### Change in volume per atom, substitution energy and distance to the site's neighbours computed for point defects in crystals that contain aluminium

Below are change in volume per atom, substitution energy and distance to the site's neighbours of 8 point defects in crystals that contain aluminium. All values were calculated in SevenNet 0.13.0 with SevenNet-l3i5.

```
crystal,crystal structure,defect,change in volume (%),substitution energy (eV),mean distance to neighbours (Å)
NaAlTeS,Pmm2,"As-doped, cell of 32 atoms",-2.490,0.36,2.48
Ti3Al,P6_3/mmc,"Ge-doped, cell of 24 atoms",-0.730,-0.64,2.84
TiNbAl6,Cmmm,"Mo-doped, cell of 32 atoms",-0.976,0.19,2.82
AlIn2N3,P3m1,"C-doped, cell of 36 atoms",0.147,2.86,2.10
Al6C3N2,R-3m,"S-doped, cell of 33 atoms",3.595,0.81,2.33
ScAlO3,R32,"Ti-doped, cell of 40 atoms",-0.750,1.60,2.07
Ga3AlAs4,Pm-3m,"Cd-doped, cell of 32 atoms",1.561,0.56,2.84
TiAl3,C2/m,"Sc-doped, cell of 24 atoms",2.088,0.22,2.93
```

As the distance to the site's neighbours rises, the substitution energy mostly falls. The trend does not hold for Cd-doped Ga3AlAs4 and Mo-doped TiNbAl6. Cd-doped Ga3AlAs4 has the larger distance to the site's neighbours, 2.84 Å against 2.82 Å, but its substitution energy is higher, 0.56 eV against 0.19 eV. For the 3 crystals that contain titanium, the substitution energy averages -0.08 eV. The remaining crystals average 1.24 eV. The defects are neutral, and their energies refer to atoms exchanged with the pure elements.